### Calculated maximum shift of a host atom, gap between filled and empty levels and defect formation energy for oxygen interstitials

Each row is one of 14 oxygen interstitials. The columns hold the maximum shift of a host atom, gap between filled and empty levels and defect formation energy. We calculated them in the unnamed code with r2SCAN.

```
crystal    crystal structure                            defect  max. shift of a host atom (Å)  gap between filled and empty levels (eV)  defect formation energy (eV)
Ga6AsP5                 P3m1  O interstitial, cell of 37 atoms                          0.556                                     1.142                        -1.188
Al2O3                   C2/m  O interstitial, cell of 61 atoms                          0.336                                     4.884                         2.510
LuTlSe2                 R-3m  O interstitial, cell of 29 atoms                          1.207                                     0.648                        -1.044
MoO3                    Pnna  O interstitial, cell of 33 atoms                          0.693                                     1.821                         4.390
LiNbO2              P6_3/mmc  O interstitial, cell of 33 atoms                          0.205                                     1.428                         1.403
Ba2CoO4                 Pnma  O interstitial, cell of 29 atoms                          0.679                                     0.871                         0.678
YScSi2O7                  C2  O interstitial, cell of 34 atoms                          0.830                                     4.658                         1.760
Rb2IBrO6                 R3m  O interstitial, cell of 31 atoms                          0.746                                     1.762                         1.735
KBa4Sb3O              I4/mcm  O interstitial, cell of 37 atoms                          0.271                                     1.337                        -2.337
NaSb                  P2_1/c  O interstitial, cell of 33 atoms                          0.626                                     0.766                        -2.187
HfO2                  P2_1/c  O interstitial, cell of 25 atoms                          0.679                                     4.275                         7.431
Mg2SeS                   R3m  O interstitial, cell of 33 atoms                          0.714                                     2.788                        -0.629
Ba2TaBiO6                R-3  O interstitial, cell of 41 atoms                          0.768                                     3.100                         0.752
SnSiO4                C222_1  O interstitial, cell of 25 atoms                          1.024                                     3.117                         1.639
```

The O interstitial in Al2O3 has the largest gap between filled and empty levels in the table, at 4.884 eV. The O interstitial in LuTlSe2 has the smallest gap between filled and empty levels, at 0.648 eV. Compare the defect formation energy with the gap between filled and empty levels. On the whole, a higher defect formation energy comes with a larger gap between filled and empty levels. The O interstitial in LuTlSe2 and the O interstitial in KBa4Sb3O break the pattern. The O interstitial in LuTlSe2 has the higher defect formation energy, at -1.044 eV against -2.337 eV. Its gap between filled and empty levels, 0.648 eV, is smaller than the 1.337 eV of the O interstitial in KBa4Sb3O.

All defects here are neutral, and their energies refer to atoms exchanged with the pure elements.